Calculations with rev-vdW-DF2 in Quantum ESPRESSO 7.5 provide the lattice parameter a and band gap of 8 crystals of space group P-31m, which are given in the table below.

\begin{tabular}{lrr}
\hline
crystal & a (Å) & band gap (eV) \\
\hline
SiBiTe3 & 7.323 & 0.63 \\
InGeTe3 & 7.191 & 0.20 \\
InSiTe3 & 7.118 & 0.20 \\
SnCl3 & 6.592 & 0.00 \\
GeSn2Se6 & 6.561 & 0.18 \\
ZrHf2S6 & 6.298 & 0.89 \\
Zr2PtS6 & 6.151 & 1.13 \\
HfCl3 & 6.019 & 0.00 \\
\hline
\end{tabular}

In this table, the lattice parameter a and the band gap show no clear relation. The largest lattice parameter a is found for SiBiTe3 and the smallest for HfCl3.